Below you'll find net spin moment per atom and volume per atom of 17 crystals that contain titanium, as calculated with PBE in VASP. Some of the crystals listed exist only on paper, and calculations of this kind do not settle whether all of them can be made.

| crystal | structure | net moment per atom (μB) | volume per atom (Å³) |
|---|---|---|---|
| Ti3VO8 | Immm | 0.1 | 10.5 |
| HfTi2VO8 | Cmm2 | 0.1 | 11.0 |
| TiV2Co20Si6 | Fm-3m | 0.4 | 11.5 |
| TiTa2NbO8 | Cmmm | 0.1 | 11.8 |
| Ti6Co16SiAs6 | Fm-3m | 0.0 | 12.3 |
| Ti3Co3B | Fd-3m | 0.2 | 12.7 |
| Ti4Fe4Si7 | I4/mmm | 0.1 | 13.0 |
| TiCrSi4 | P2 | 0.0 | 13.0 |
| TiFeNiPt | Pmmm | 0.5 | 13.2 |
| Ba3Ti2TaO9 | P4/mmm | 0.0 | 13.6 |
| Ti3Mn3Si8 | Pmm2 | 0.0 | 13.7 |
| Zr3TiFe8 | R3m | 1.0 | 14.1 |
| Ti4CoGe7 | I-4m2 | 0.0 | 15.8 |
| TiAl4W | F222 | 0.2 | 16.0 |
| Ti5CoSb3 | P6_3/mcm | 0.0 | 17.6 |
| BaTiO2 | R3m | 0.3 | 18.4 |
| Zr2TiGe | Heusler | 0.0 | 19.2 |

For Ti3VO8 the volume per atom is 10.5 Å³, the smallest in the set, whereas Zr2TiGe reaches 19.2 Å³, the largest. Comparing net spin moment per atom with volume per atom across the table, I don't see a clear pattern. Splitting the table, the 3 crystals that contain vanadium average 11.0 Å³ in volume per atom, and the others 14.6 Å³.